This table holds the band gaps for 15 crystals of space group Pmc2_1. None of it is measured: the numbers were computed with HSE06@PBE, using GPAW. Keep in mind that the geometries were taken from a PBE relaxation done beforehand. We list the mean atomic mass for reference only, since it comes from the formula and not from the calculations.

```
crystal	band gap (eV)	mean atomic mass (u)
BiSbTe3	0.75	143
BiSbSe3	1.29	114
BiSbS3	1.93	85
Al2SbAs	1.46	63
Ga2AsP	1.63	61
CdZnS2	2.44	60
SiGe	1.08	50
Hf2TeSO10	3.39	48
BaPbS2O8	5.84	45
Mg2SeS	3.83	40
Ga3AlN4	3.47	37
MgZnO2	3.74	30
CaF2	8.62	26
GaAl3N4	4.71	26
LiHS	4.59	13
```

The mean atomic mass and the band gap mostly move in opposite directions here, with a few crystals out of step. For BiSbS3 and SiGe the rule breaks down. The mean atomic mass is 85 u for BiSbS3 and 50 u for SiGe, while the band gap is 1.93 eV for BiSbS3 and 1.08 eV for SiGe, so the band gap of BiSbS3 is larger. BaPbS2O8 and MgZnO2 likewise do not follow the tendency. Although BaPbS2O8 has the higher mean atomic mass of the two (45 u versus 30 u), BaPbS2O8 has a larger band gap, with 5.84 eV versus 3.74 eV for MgZnO2. Look at BiSbS3 1.93 eV, BiSbSe3 1.29 eV, BiSbTe3 0.75 eV. One element is swapped for the next one down its group each time, and the band gap decreases at every step.